Crystals that contain yttrium: computed band gaps

Below you will find band gaps of 12 crystals that contain yttrium. The numbers come from revTPSS calculations run in VASP. All structures used here come from an earlier relaxation with PBE. Keep in mind that the mean atomic mass is taken from the formula rather than calculated.

```
crystal	structure	mean atomic mass (u)	band gap (eV)
YAl8Au4	I4/mmm	84.05	0.00
Y4AlPd4Bi	P4/m	101.73	0.00
YMnO3	P6_3/mmc	38.37	0.00
LaY2S3	Immm	68.82	0.00
YMnSe3	P6_3/mmc	76.15	0.00
CsY2AsC	P4mm	79.53	0.44
YSc2GaN4	I-4m2	38.07	0.64
CsRbCa2Y2Te6	Amm2	103.50	1.54
CsCaYTe3	Cmcm	107.45	1.57
La2LuYO6	P3m1	63.77	3.54
LuYAl2O6	I-42m	41.38	3.83
YTaO4	C2/m	55.64	3.85
```

There is no obvious pattern connecting band gap with mean atomic mass in the table.